Computed phonon-limited resistivity at 300 K and bulk modulus for a set of crystals of two elements

This entry collects the phonon-limited resistivity at 300 K and bulk modulus of 10 crystals of two elements. The values are results of PBEsol calculations performed with the unnamed code.

| crystal | resistivity from phonons at 300 K (μΩ cm) | bulk modulus (GPa) |
|---|---|---|
| NbMo (CsCl type) | 4 | 233 |
| LiAl3 (Cu3Au type) | 5 | 67 |
| TiRh7 (Fm-3m) | 8 | 279 |
| Nb3Mo (Fm-3m) | 9 | 206 |
| LiPt7 (Fm-3m) | 10 | 254 |
| TaNb3 (Fm-3m) | 15 | 188 |
| Ta2Nb (CdI2 type) | 19 | 199 |
| TiAl (NiAs type) | 38 | 111 |
| Nb3Ir (Pm-3n) | 39 | 239 |
| ScTi5 (P-62m) | 65 | 104 |

Comparison of the phonon-limited resistivity at 300 K with the bulk modulus reveals no consistent tendency in either direction.